For 7 crystals of four elements, the densities were calculated with PET-OMat-S, using UPET, and the results are collected in the table. The mean atomic mass in the table is not a calculated result but follows directly from the formula.

```
crystal     structure  mean atomic mass (u)  density (g/cm³)
Ti6AlInC2        Pmma                    45             5.04
Sr2ZrTiO6        Amm2                    41             4.99
Ga4As2PN           Cm                    59             5.03
NiCuSnBi         Pmm2                   112             9.59
Mg2ZnCdO4       P-4m2                    36             4.51
Zn3GaNi3Sb       Amm2                    70             8.28
Na2CoPbO4        C2/m                    47             6.23
```

The highest density in this set belongs to NiCuSnBi (9.59 g/cm³) and the lowest to Mg2ZnCdO4 (4.51 g/cm³). In most pairs of crystals, the one with the higher mean atomic mass also has the higher density. Compare Ga4As2PN with Ti6AlInC2: although Ga4As2PN has the higher mean atomic mass, 59 u as opposed to 45 u, its density (5.03 g/cm³) is lower than that of Ti6AlInC2 (5.04 g/cm³).